Formation energy, band gap and density for a set of crystals that contain oxygen

Each row is one of 16 crystals that contain oxygen. The columns give the formation energy, band gap and density. These are calculated values, obtained with r2SCAN+rVV10 in the unnamed code.

| crystal | structure | formation energy (eV/atom) | band gap (eV) | density (g/cm³) |
|---|---|---|---|---|
| Ag2O | CdI2 type | -0.08 | 0.00 | 9.2 |
| Pb4Bi2O | I4/mmm | -0.27 | 0.00 | 10.4 |
| Pb3SeO6 | Cmcm | -1.13 | 2.43 | 7.1 |
| Sr3SiO | Pnma | -1.53 | 0.50 | 4.0 |
| Sc3AlO | Pm-3m | -1.62 | 0.00 | 3.6 |
| ScFeBi2O6 | R3 | -2.06 | 1.94 | 7.9 |
| SiGeO4 | P6_3mc | -2.31 | 5.06 | 2.4 |
| ScIn3O6 | R3 | -2.38 | 2.79 | 6.5 |
| TiSi3Sn2O12 | P2 | -2.55 | 4.00 | 3.6 |
| SrW2O6 | C2/m | -2.59 | 1.63 | 7.3 |
| TaNbO5 | Cmmm | -2.80 | 1.76 | 4.5 |
| La2MnCdO6 | R-3 | -2.85 | 2.59 | 7.0 |
| Hf3N2O3 | Cmcm | -3.00 | 3.73 | 9.2 |
| YAl3O6 | R3 | -3.43 | 5.86 | 4.6 |
| Ba4Zr5PbO15 | Cmmm | -3.48 | 3.83 | 6.6 |
| Sr2ZrTiO6 | Fm-3m | -3.57 | 2.93 | 5.3 |

Sorting by band gap roughly reverses the order by formation energy. Crystals with a larger band gap mostly have a lower formation energy. Compare SiGeO4 and La2MnCdO6. SiGeO4 has the larger band gap, 5.06 eV against 2.59 eV. But its formation energy is higher, -2.31 eV/atom against -2.85 eV/atom. The formation energy is highest for Ag2O and lowest for Sr2ZrTiO6. The values are -0.08 eV/atom and -3.57 eV/atom.